# Crystals that contain gallium: minimum optical phonon frequency, volume per atom and band gap

Using VASP 6.6.1 and PBE+D3(BJ), we calculated the minimum optical phonon frequency, volume per atom and band gap of 11 crystals that contain gallium, and the table that follows lists them for each crystal.

| crystal | structure | min. optical phonon at Γ (cm⁻¹) | volume per atom (Å³) | band gap (eV) |
|---|---|---|---|---|
| AlGaPN | P3m1 | 73.7 | 15.24 | 0.0 |
| NbGaS4 | P2/m | -250.8 | 19.44 | 0.0 |
| GaAg | WC type | 83.1 | 16.76 | 0.0 |
| Ga2TeS | P-6m2 | 23.1 | 25.67 | 0.0 |
| Ga2SbAs | P3m1 | 39.4 | 25.84 | 0.0 |
| Ga2Se3 | R-3m | -93.5 | 21.17 | 0.0 |
| GaTe | P6_3/mmc | 18.1 | 29.93 | 0.0 |
| Ga2SiTe | P3m1 | 39.9 | 25.55 | 0.0 |
| GaInSe3 | R3m | 30.7 | 25.43 | 0.3 |
| GaSBr | Pmmn | 13.3 | 22.87 | 1.4 |
| GaSbI3Cl3 | P3 | 46.0 | 32.99 | 1.7 |

If you compare the volume per atom with the minimum optical phonon frequency, you will not find a consistent pattern in this table. Averaged over the 3 crystals that contain sulfur, the minimum optical phonon frequency comes to -71.5 cm⁻¹, compared with 29.7 cm⁻¹ for the rest of the table. Of all the crystals here, GaAg has the highest minimum optical phonon frequency (83.1 cm⁻¹), while NbGaS4 has the lowest (-250.8 cm⁻¹). When you look through the phonon frequencies in the table, keep in mind that a negative value stands for an imaginary frequency, so any such value shows that the structure is not stable in this form.